Crystals that contain gallium and their calculated density, effective electron mass and effective hole mass

The following table summarizes the density, effective electron mass and effective hole mass of 19 crystals that contain gallium, as calculated with SIESTA at the PBE level. It should be kept in mind that such calculations give no indication of whether every one of these crystals can be synthesized. Some are known only on paper.

| crystal | structure | density (g/cm³) | electron mass (mₑ) | hole mass (mₑ) |
|---|---|---|---|---|
| Al3GaO6 | Cm | 4.1 | 0.357 | 3.917 |
| Al2Ga2SiO8 | C2/m | 4.3 | 0.361 | 3.158 |
| Ga3InO6 | R3 | 6.4 | 0.171 | 1.562 |
| YAl2Ga2InN6 | Cm | 5.0 | 0.179 | 1.311 |
| ZnAlGaO4 | R3m | 5.0 | 0.252 | 1.195 |
| Zn2Al3GaO8 | R-3m | 4.8 | 0.303 | 0.793 |
| Li5GaTeN2 | P4/mmm | 2.9 | 0.203 | 0.660 |
| Ga3InN4 | Pm | 6.1 | 0.098 | 0.286 |
| AlGaIn2N4 | Cm | 5.8 | 0.103 | 0.266 |
| AlGaInP3 | Cm | 3.7 | 0.124 | 0.237 |
| Ga5In2P7 | R3m | 4.1 | 0.079 | 0.209 |
| Al4Ga2InAs6P | Cm | 4.1 | 0.076 | 0.180 |
| GaIn2BN4 | Cm | 6.1 | 0.085 | 0.165 |
| GaIn2P3 | Cc | 4.4 | 0.058 | 0.158 |
| GaInP2 | P-4m2 | 4.3 | 0.067 | 0.156 |
| AlGaSbP | R3m | 4.1 | 0.143 | 0.133 |
| Ga2AsP | P-4m2 | 4.5 | 0.052 | 0.122 |
| Ga3AlAs4 | R3m | 4.6 | 0.024 | 0.076 |
| AlGa2SbAs2 | Imm2 | 4.6 | 0.028 | 0.068 |

The effective hole mass does not vary in any systematic way with the density for these crystals. The highest density in the table is found for Ga3InO6 (6.4 g/cm³), and the lowest for Li5GaTeN2 (2.9 g/cm³).